Calculated density and mean nearest-neighbour distance of crystals that contain sulfur

Calculations with PET-MAD-S 1.6 in UPET 0.3.1 were made for 9 crystals that contain sulfur, and the density and mean nearest-neighbour distance obtained from them are listed below. No calculation was needed for the mean atomic mass, which was obtained from the formula of each crystal.

| crystal | structure | density (g/cm³) | mean nearest-neighbour distance (Å) | mean atomic mass (u) |
|---|---|---|---|---|
| FeS2 | Pnnm | 4.93 | 2.204 | 39.99 |
| Sn2SN2 | P6_3/mmc | 6.62 | 2.258 | 59.50 |
| Cu3AsS4 | Pmn2_1 | 4.51 | 2.262 | 49.23 |
| AlAgS2 | R3m | 4.48 | 2.410 | 49.74 |
| TiMo2SnS8 | C2/m | 4.16 | 2.435 | 51.25 |
| Lu4S5O | C2 | 6.74 | 2.453 | 87.62 |
| SiPb3S8 | R-3m | 5.09 | 2.485 | 75.51 |
| Cd3SeS2 | P3m1 | 5.03 | 2.568 | 80.05 |
| Zn4Hg4Te4Se3S | Pm | 6.74 | 2.580 | 115.20 |

The values of the mean nearest-neighbour distance spanned the range between FeS2, with 2.204 Å, and Zn4Hg4Te4Se3S, with 2.580 Å. Where the mean atomic mass was higher, the mean nearest-neighbour distance was mostly larger too. An exception was found in Sn2SN2 and AlAgS2. Although the mean atomic mass was higher for Sn2SN2 (59.50 u) than for AlAgS2 (49.74 u), the mean nearest-neighbour distance of Sn2SN2 was smaller: 2.258 Å against 2.410 Å.